**Computed density and elastic constant C33 for crystals of space group P4/mmm that contain oxygen**

This entry gives the calculated density and elastic constant C33 for 11 crystals of space group P4/mmm that contain oxygen, obtained with SevenNet-l3i5 in SevenNet.

| crystal | density (g/cm³) | C33 (GPa) |
|---|---|---|
| KCeRu2O6 | 6.4 | 321 |
| SrHf2SnO6 | 7.7 | 319 |
| Ba2SrHf3O9 | 7.9 | 317 |
| ZrHfGe2O6 | 6.1 | 316 |
| NaLaTi2O6 | 4.9 | 305 |
| Ba2HfNbO6 | 7.3 | 286 |
| BaSrRu2O6 | 6.7 | 231 |
| Ba2GaSbO6 | 6.7 | 154 |
| InAgO | 7.6 | 117 |
| Ca6GeSnO2 | 3.5 | 100 |
| YCd4BiO4 | 7.0 | 83 |

No crystal here exceeds Ba2SrHf3O9 in density (7.9 g/cm³), and none falls below Ca6GeSnO2 (3.5 g/cm³). The table reveals no clear link between the density and the elastic constant C33. The mean density is 7.4 g/cm³ for the 3 crystals that contain strontium and 6.2 g/cm³ for all other entries.